For this exercise we computed the density of states near the Fermi level and mean nearest-neighbour distance of 15 crystals that contain platinum with r2SCAN, using GPAW 26.7.0, and collected the results in the following table.

<table>
<tr><th>crystal</th><th>structure</th><th>DOS within 0.2 eV of the Fermi level (states/eV per atom)</th><th>mean nearest-neighbour distance (Å)</th></tr>
<tr><td>SrPtSn3</td><td>I4mm</td><td>0.32</td><td>2.823</td></tr>
<tr><td>TaPtGe</td><td>P4/nmm</td><td>0.65</td><td>2.616</td></tr>
<tr><td>PtGe2</td><td>Pnnm</td><td>0.35</td><td>2.505</td></tr>
<tr><td>CoNiPtSi6</td><td>P3m1</td><td>0.15</td><td>2.315</td></tr>
<tr><td>PtSiPb</td><td>half-Heusler</td><td>0.37</td><td>2.742</td></tr>
<tr><td>PtBi2</td><td>P31m</td><td>0.39</td><td>2.785</td></tr>
<tr><td>KPtF3</td><td>cubic perovskite</td><td>0.26</td><td>2.341</td></tr>
<tr><td>CaPt2</td><td>cubic Laves</td><td>0.64</td><td>2.867</td></tr>
<tr><td>MgHf4Pt</td><td>C2/m</td><td>0.61</td><td>2.924</td></tr>
<tr><td>TiPt</td><td>P2_13</td><td>1.07</td><td>2.635</td></tr>
<tr><td>CoNiPt2Si4</td><td>Pm</td><td>0.28</td><td>2.322</td></tr>
<tr><td>CoPt3Si4</td><td>Pm</td><td>0.26</td><td>2.358</td></tr>
<tr><td>NiPtSi2</td><td>Pmn2_1</td><td>0.27</td><td>2.350</td></tr>
<tr><td>PtSi</td><td>Pnma</td><td>0.22</td><td>2.420</td></tr>
<tr><td>Mg3PtTe2Se2</td><td>Pmmm</td><td>0.32</td><td>2.767</td></tr>
</table>

On the whole, the mean nearest-neighbour distance rises along with the density of states near the Fermi level: where the density of states near the Fermi level is higher, the mean nearest-neighbour distance is usually larger too. Contrary to this tendency, TaPtGe has a higher density of states near the Fermi level than SrPtSn3 (0.65 states/eV per atom against 0.32 states/eV per atom), while its mean nearest-neighbour distance is smaller (2.616 Å against 2.823 Å). Another counterexample is found in CoNiPt2Si4 and PtSi, since CoNiPt2Si4 has the higher density of states near the Fermi level of the two (0.28 states/eV per atom, compared with 0.22 states/eV per atom for PtSi) and yet its mean nearest-neighbour distance, 2.322 Å, is smaller than the 2.420 Å of PtSi. The mean nearest-neighbour distance is largest for MgHf4Pt, at 2.924 Å, and smallest for CoNiPtSi6, at 2.315 Å.